**Crystals that contain chlorine, with band gaps**

Given below are band gaps of 7 crystals that contain chlorine, as calculated with PBE using FLEUR. The crystal structures had been relaxed with a different method, r2SCAN, before these calculations. The mean atomic mass is not a calculated result. It follows from the formula.

\begin{tabular}{lrrr}
\hline
crystal & structure & band gap (eV) & mean atomic mass (u) \\
\hline
CaCl2 & Pnnm & 5.452 & 36.99 \\
K2SnCl6 & P2\_1/c & 2.897 & 45.51 \\
RbSrCl3 & P4/mbm & 4.960 & 55.89 \\
BaClF & P4/nmm & 5.432 & 63.93 \\
KHgCl3 & cubic perovskite & 0.000 & 69.21 \\
AgCl & rock salt & 0.909 & 71.66 \\
TlHgCl3 & cubic perovskite & 0.000 & 102.26 \\
\hline
\end{tabular}

A higher mean atomic mass mostly goes with a smaller band gap here. The trend is not followed by BaClF and K2SnCl6. The mean atomic mass of BaClF is higher (63.93 u, against 45.51 u for K2SnCl6), while the band gap of BaClF, at 5.432 eV, is larger than the 2.897 eV of K2SnCl6.